## Crystals of space group Pmm2: density of states near the Fermi level, maximum atomic spin moment and degree of spin polarisation near the Fermi level from calculations

Let's start with the table. It holds the density of states near the Fermi level, maximum atomic spin moment and degree of spin polarisation near the Fermi level of 8 crystals of space group Pmm2, all computed with LDA in Quantum ESPRESSO 7.5. Before any of this, the structures had already been relaxed with PBEsol.

\begin{tabular}{lrrr}
\hline
crystal & DOS within 0.2 eV of the Fermi level (states/eV per atom) & max. spin moment of an atom (μB) & degree of spin polarisation (\%) \\
\hline
MnNi2Pt & 1.212 & 3.2 & 0.1 \\
Hf2TiCrN4 & 0.394 & 1.8 & 0.8 \\
Co6RhRu & 1.137 & 1.7 & 9.4 \\
InNi3Au3Sn & 0.830 & 0.3 & 20.5 \\
CoCuRu2 & 1.200 & 1.3 & 23.1 \\
Fe2Co2Ni3Pd & 0.768 & 2.9 & 57.7 \\
Fe2Ni3Pd2Pt & 0.859 & 3.1 & 59.3 \\
CoNi6Pt & 1.482 & 1.9 & 74.7 \\
\hline
\end{tabular}

The density of states near the Fermi level and the degree of spin polarisation near the Fermi level seem unrelated for these crystals, at least in any way the table makes clear. The 4 crystals that contain cobalt have a mean density of states near the Fermi level of 1.147 states/eV per atom. For the rest, the mean is 0.824 states/eV per atom. If you scan the density of states near the Fermi level column, the top value belongs to CoNi6Pt with 1.482 states/eV per atom and the bottom value to Hf2TiCrN4 with 0.394 states/eV per atom.